## Computed maximum shift of a host atom, defect formation energy and outward shift of the neighbours for a set of molybdenum vacancies

For 7 molybdenum vacancies, we report the maximum shift of a host atom, defect formation energy and outward shift of the neighbours as obtained from calculations with LDA, run in CP2K 2026.2.

| crystal | crystal structure | defect | max. shift of a host atom (Å) | defect formation energy (eV) | mean outward shift of neighbours (Å) |
|---|---|---|---|---|---|
| MoTe2 | – | Mo vacancy, sheet, cell of 35 atoms | 0.117 | 3.4 | -0.11 |
| MoTeSe | Cm | Mo vacancy (next to 1 Se and 5 Te), cell of 23 atoms | 0.306 | 3.0 | -0.08 |
| Mo4Te3Se2S3 | Cm | Mo vacancy (next to 1 S, 2 Se and 3 Te), cell of 23 atoms | 0.543 | 3.6 | -0.03 |
| ZrMoTe2Se2 | Pm | Mo vacancy, cell of 23 atoms | 0.415 | 3.4 | -0.07 |
| TiMoTe2Se2 | P-6m2 | Mo vacancy, cell of 23 atoms | 0.040 | 5.1 | 0.00 |
| TiMoSe4 | P-6m2 | Mo vacancy, cell of 23 atoms | 0.025 | 5.3 | -0.01 |
| MoTe4Br | – | Mo vacancy, sheet, cell of 35 atoms | 0.687 | 2.3 | 0.01 |

The outward shift of the neighbours is largest for the Mo vacancy in MoTe4Br, with 0.01 Å, and smallest for the Mo vacancy in MoTe2, with -0.11 Å. There is no evident connection between the outward shift of the neighbours and the defect formation energy of the crystals listed here. Only neutral defects are included, and their energies are stated for atoms exchanged with the pure elements.